Reading a table of crystals of space group Cm that contain phosphorus: volume per atom and density

The volume per atom and density of 7 crystals of space group Cm that contain phosphorus appear in the table that follows. They come from calculations with SevenNet-0, carried out in SevenNet 0.13.0. The mean atomic mass is simply worked out from the formula, and so stands apart from the calculated values.

| crystal | mean atomic mass (u) | volume per atom (Å³) | density (g/cm³) |
|---|---|---|---|
| AlIn3Sb2P2 | 84.61 | 29.509 | 4.761 |
| In6As5P | 91.21 | 28.985 | 5.225 |
| In4AsP3 | 78.39 | 27.026 | 4.816 |
| Ga6As5P | 68.66 | 23.219 | 4.910 |
| Al2Ga2As3P | 56.14 | 22.904 | 4.070 |
| Ga8SbP7 | 56.02 | 21.687 | 4.290 |
| Al5InP6 | 36.30 | 21.650 | 2.784 |

As a general tendency, where the mean atomic mass is higher, the density is higher too. This does not hold for every pair. Although the mean atomic mass of AlIn3Sb2P2 (84.61 u) is higher than that of Ga6As5P (68.66 u), the density of AlIn3Sb2P2 is lower: 4.761 g/cm³ against 4.910 g/cm³. Even with its heavier atoms, AlIn3Sb2P2 is less dense than Ga6As5P. This is explained entirely by the volume per atom, 29.509 Å³ for AlIn3Sb2P2 compared with 23.219 Å³ for Ga6As5P, because density equals mean atomic mass over volume per atom.